Crystals of three elements: density and mean nearest-neighbour distance

The table below lists the density and mean nearest-neighbour distance of 7 crystals of three elements, all calculated with r2SCAN in VASP 6.6.1.

| crystal | density (g/cm³) | mean nearest-neighbour distance (Å) |
|---|---|---|
| HfMo2N3 (P6_3/mmc) | 10.80 | 2.2035 |
| Hf3Ge3N8 (R-3m) | 8.80 | 1.9743 |
| Nb5Pt3Si8 (Pm) | 8.73 | 2.4870 |
| Hg6Se5S (Cm) | 7.76 | 2.6377 |
| Zr2VN3 (I4/mmm) | 6.70 | 2.1722 |
| V2AsC (P6_3/mmc) | 6.64 | 2.1868 |
| Ti3InN4 (Pm-3m) | 6.27 | 2.1833 |

If you compare the mean nearest-neighbour distance with the density, you will not find any clear pattern here. The highest density in this table is that of HfMo2N3, 10.80 g/cm³, while the lowest is that of Ti3InN4, 6.27 g/cm³. The mean nearest-neighbour distance of HfMo2N3 is 2.2035 Å, very close to the 2.1833 Å of Ti3InN4. Their density, on the other hand, is quite different, at 10.80 g/cm³ and 6.27 g/cm³.